Survey of band gaps across crystals of space group C2/m

The table below lists the band gaps of 10 crystals of space group C2/m, calculated with WC in Quantum ESPRESSO 7.5. The calculations were performed on structures that had been relaxed with r2SCAN beforehand. The mean atomic mass requires no calculation of the kind reported here, since it is fixed by the chemical formula.

| crystal | band gap (eV) | mean atomic mass (u) |
|---|---|---|
| MgTa2O6 | 4.4 | 53.58 |
| Sc2Ti2O7 | 3.7 | 27.06 |
| C | 3.4 | 12.01 |
| MgV2O6 | 2.6 | 24.69 |
| Mg2TaN3 | 1.1 | 45.26 |
| Hf2TaNb2C5 | 0.0 | 78.38 |
| Hf3CN2 | 0.0 | 95.92 |
| Al3Ni2Cu3 | 0.0 | 48.62 |
| W2Mo5 | 0.0 | 121.06 |
| HfNb2N3 | 0.0 | 67.72 |

Crystals with a higher mean atomic mass tend to have a smaller band gap, although the trend is not without exceptions. One departure from the trend concerns MgTa2O6 and MgV2O6. With 53.58 u against 24.69 u, MgTa2O6 has the higher mean atomic mass, but its band gap (4.4 eV) is larger than that of MgV2O6 (2.6 eV). Taking separately the 3 crystals that contain oxygen, one finds a mean band gap of 3.6 eV for them and of 0.6 eV for the rest. Calculations with WC generally underestimate band gaps compared with measurement.